Table of calculated Fermi velocity and degree of spin polarisation near the Fermi level for crystals with the Heusler structure that contain silicon

For 8 crystals with the Heusler structure that contain silicon, the Fermi velocity and degree of spin polarisation near the Fermi level were calculated with PBE using CP2K. The results are collected in the following table. Prior to these calculations, all structures were relaxed with PBEsol.

```
crystal  mean Fermi velocity (×10⁵ m/s)  degree of spin polarisation (%)
MnFe2Si                            1.36                            98.41
Co2NiSi                            2.55                            57.43
MnCo2Si                            5.33                            99.96
MnRu2Si                            3.07                            95.30
Fe2ReSi                            3.12                            67.49
FeRu2Si                            3.54                            63.70
MnNi2Si                            4.16                            29.83
FeNi2Si                            3.94                            36.50
```

The degree of spin polarisation near the Fermi level and the Fermi velocity do not appear to be related in any systematic way here. Although the degree of spin polarisation near the Fermi level is almost identical for MnFe2Si (98.41 %) and MnCo2Si (99.96 %), the Fermi velocity is 1.36 ×10⁵ m/s for the former and 5.33 ×10⁵ m/s for the latter. Dividing the table into the 3 crystals that contain nickel and the remainder gives mean degrees of spin polarisation near the Fermi level of 41.25 % and 84.97 %, respectively. At the two ends of the range in degree of spin polarisation near the Fermi level are MnNi2Si, with 29.83 %, and MnCo2Si, with 99.96 %.